A table of computed band gap and density for crystals of space group Imm2 that contain nitrogen

We report the band gap and density of 11 crystals of space group Imm2 that contain nitrogen. All values were computed with rev-vdW-DF2 in VASP.

```
crystal  band gap (eV)  density (g/cm³)
B4PN3             1.36             2.24
AlB7N8            1.99             2.30
AlB3PN3           1.17             2.42
ScB7N8            0.00             2.51
GaB7N8            1.08             2.74
InB7N8            0.00             3.07
GaB3N4            1.47             3.13
InB3N4            0.00             3.70
B2SbN             0.00             4.40
AgNO2             1.16             4.76
AlGa2N3           2.39             5.14
```

Among these crystals, the density is highest for AlGa2N3 (5.14 g/cm³). It is lowest for B4PN3 (2.24 g/cm³). We find no clear trend between the band gap and the density. The band gap barely separates AlB3PN3 (1.17 eV) from AgNO2 (1.16 eV). The density does, with 2.42 g/cm³ against 4.76 g/cm³.